**Table of Debye temperature, formation energy, elastic constant C44 and elastic constant C13 for crystals that contain magnesium**

For 9 crystals that contain magnesium, I calculated the Debye temperature, formation energy, elastic constant C44 and elastic constant C13 with SevenNet-0 in SevenNet 0.13.0, and the results are in the table below. These results don't settle which of the crystals can be made. A few of them exist only on paper.

```
crystal     structure  elastic Debye temperature (K)  formation energy (eV/atom)  C44 (GPa)  C13 (GPa)
Mg2TiSiO6          R3                         732.49                     -2.8264       71.1      82.96
MgGeO3            R-3                         644.04                     -2.1626       69.5      85.67
MgZnGeSnO6         R3                         462.82                     -1.8517       36.2      76.05
Mg6ZnS7          R-3m                         427.37                     -1.2853       29.4      42.50
Mg7HgTe2S6       P3m1                         252.61                     -1.0850       14.6      29.01
MgAlGaSe4         I-4                         237.66                     -0.9016       25.1      27.78
MgInAsSe          R3m                         222.56                     -0.6930       15.4      25.25
MgGeAs2         I-42d                         217.84                     -0.2892       16.7      39.76
Mg3Bi2          P-3m1                         142.62                     -0.1814       13.8      22.46
```

Ranking by formation energy gives the same list as ranking by Debye temperature, only turned upside down. Looking at formation energy, Mg3Bi2 comes out highest at -0.1814 eV/atom and Mg2TiSiO6 lowest at -2.8264 eV/atom. Taking the 3 crystals that contain oxygen, the mean formation energy is -2.2802 eV/atom, against -0.7392 eV/atom for the rest.